Table of lattice parameter c and effective electron mass for crystals of space group I-4

Each row is one of 6 crystals of space group I-4. The columns give the lattice parameter c and effective electron mass. These are calculated values, obtained with PBEsol+U in VASP.

| crystal | c (Å) | electron mass (mₑ) |
|---|---|---|
| Zn2GaPN4 | 8.436 | 0.334 |
| Mg2SiGeP4 | 10.305 | 0.394 |
| Al2CuAuS4 | 10.549 | 0.194 |
| Zn2SiGeP4 | 10.551 | 0.447 |
| MgZnSiGeP4 | 10.598 | 0.434 |
| MgZnAlCuTe4 | 12.164 | 0.131 |

The lattice parameter c does not follow the effective electron mass in any clear way in these data. For the 3 crystals that contain magnesium, the lattice parameter c averages 11.022 Å. For the remaining crystals it averages 9.845 Å.